The band gap and surface energy of films with (110) faces that contain arsenic from calculation

For 18 films with (110) faces that contain arsenic, the band gap and surface energy listed in the table are results of calculations carried out with VASP 6.6.1 at the PBEsol level.

| crystal | crystal structure | film | band gap (eV) | surface energy (J/m²) |
|---|---|---|---|---|
| ZnSiAs2(110) | I-42d | 4.0 Å | 1.169 | 0.6 |
| CdGeAs2(110) | I-42d | 6.3 Å | 0.323 | 0.6 |
| Ga3Sb2As(110) | Cmc2_1 | 8.3 Å | 1.067 | 0.5 |
| TaAs2(110) | C2/m | 9.3 Å | 0.000 | 1.6 |
| TaAs(110) | I4_1md | 7.3 Å | 0.000 | 2.2 |
| YScAs2(110) | P4/mmm | 5.6 Å | 0.000 | 0.7 |
| CdSnAs2(110) | I-42d | 8.6 Å | 0.596 | 0.5 |
| BSi2As(110) | I-42d | 3.6 Å | 0.216 | 1.3 |
| BAs(110) | zinc blende | 8.5 Å | 0.351 | 1.7 |
| ScTaGa2As2(110) | F222 | 6.6 Å | 0.000 | 1.3 |
| BeSiAs2(110) | I-42d | 15.1 Å | 0.283 | 1.0 |
| AlAs(110) | zinc blende | 4.0 Å | 1.854 | 0.7 |
| Mo5As4(110) | I4/m | 13.5 Å | 0.000 | 1.2 |
| Na2Mg2SbAs(110) | Pmma | 6.7 Å | 0.633 | 0.6 |
| NbAs(110) | I4_1md | 8.5 Å | 0.000 | 2.1 |
| GaAlAs2(110) | Pmn2_1 | 3.6 Å | 0.284 | 1.0 |
| TiRhAs(110) | half-Heusler | 4.1 Å | 0.221 | 1.8 |
| Cd2As2O7(110) | C2/m | 5.5 Å | 2.074 | 0.6 |

The 3 crystals that contain tantalum have a mean surface energy of 1.7 J/m², compared with 1.0 J/m² for the remainder. The data suggest that the surface energy is generally lower in crystals whose band gap is larger. A counterexample is provided by BAs(110), whose band gap is larger than that of YScAs2(110) (0.351 eV against 0.000 eV) while its surface energy is higher (1.7 J/m² against 0.7 J/m²).